This table holds calculated values of the band gaps for 6 crystals of space group R-3, obtained with revPBE in GPAW. A relaxation with PBEsol provides the crystal structures used here. Unlike the other values, the mean atomic mass follows from the formula and requires no calculation.

| crystal | mean atomic mass (u) | band gap (eV) |
|---|---|---|
| Li8HfO6 | 22.0 | 5.58 |
| Li8ZrO6 | 16.2 | 5.07 |
| Li8TiO6 | 13.3 | 3.49 |
| Si3GeO8 | 23.7 | 2.91 |
| Sb3Se8 | 90.6 | 0.00 |
| LiMo6Se8 | 81.0 | 0.00 |

On the whole, the band gap falls as the mean atomic mass rises, with some exceptions. Compared with Li8TiO6, Li8HfO6 has a higher mean atomic mass, 22.0 u against 13.3 u, but a band gap that is larger, 5.58 eV against 3.49 eV. Along the series Li8TiO6 3.49 eV, Li8ZrO6 5.07 eV, Li8HfO6 5.58 eV, in which a single element descends its group, each step raises the band gap.